**Debye temperature, bulk modulus, elastic constant C11 and mean nearest-neighbour distance of crystals that contain iridium: Calculated Values**

This table covers 15 crystals that contain iridium. Their Debye temperature, bulk modulus, elastic constant C11 and mean nearest-neighbour distance come from PBE calculations run in VASP 6.6.1.

<table>
<tr><th>crystal</th><th>structure</th><th>elastic Debye temperature (K)</th><th>bulk modulus (GPa)</th><th>C11 (GPa)</th><th>mean nearest-neighbour distance (Å)</th></tr>
<tr><td>IrSb3</td><td>Im-3</td><td>289.7</td><td>98</td><td>195.4</td><td>2.65</td></tr>
<tr><td>LiIn2Ir</td><td>Heusler</td><td>251.9</td><td>103</td><td>125.9</td><td>2.83</td></tr>
<tr><td>BaIrO3</td><td>cubic perovskite</td><td>348.1</td><td>161</td><td>213.9</td><td>2.21</td></tr>
<tr><td>TiAlIr</td><td>P3m1</td><td>318.0</td><td>162</td><td>268.4</td><td>2.67</td></tr>
<tr><td>AlAgPtIr</td><td>P4mm</td><td>265.4</td><td>162</td><td>283.1</td><td>2.68</td></tr>
<tr><td>Pd3Ir</td><td>Cu3Au type</td><td>330.2</td><td>211</td><td>285.6</td><td>2.77</td></tr>
<tr><td>Al2RhIr</td><td>P4/mmm</td><td>418.3</td><td>213</td><td>310.4</td><td>2.60</td></tr>
<tr><td>Co2Ir</td><td>CdI2 type</td><td>437.0</td><td>237</td><td>472.1</td><td>2.51</td></tr>
<tr><td>ScIr3</td><td>Cu3Au type</td><td>348.7</td><td>246</td><td>333.1</td><td>2.79</td></tr>
<tr><td>MnIr</td><td>P4/mmm</td><td>480.0</td><td>274</td><td>586.0</td><td>2.63</td></tr>
<tr><td>HfIr3</td><td>Cu3Au type</td><td>370.4</td><td>281</td><td>419.8</td><td>2.80</td></tr>
<tr><td>FeIr3</td><td>Cu3Au type</td><td>401.7</td><td>283</td><td>441.0</td><td>2.71</td></tr>
<tr><td>Ir3Si</td><td>Cu3Au type</td><td>378.3</td><td>301</td><td>428.9</td><td>2.71</td></tr>
<tr><td>NbIr3</td><td>Cu3Au type</td><td>444.1</td><td>317</td><td>521.6</td><td>2.77</td></tr>
<tr><td>TaIr3</td><td>Cu3Au type</td><td>421.9</td><td>327</td><td>533.5</td><td>2.77</td></tr>
</table>

Of all entries, MnIr reaches the highest elastic constant C11 (586.0 GPa) and LiIn2Ir the lowest (125.9 GPa). In most pairs, the crystal with the higher Debye temperature also has the higher elastic constant C11. BaIrO3 and AlAgPtIr run against this tendency: BaIrO3 has the higher Debye temperature (348.1 K against 265.4 K), yet its elastic constant C11 is lower, 213.9 GPa against 283.1 GPa. With almost equal Debye temperatures of 418.3 K and 421.9 K, the crystals Al2RhIr and TaIr3 still differ in elastic constant C11, at 310.4 GPa and 533.5 GPa.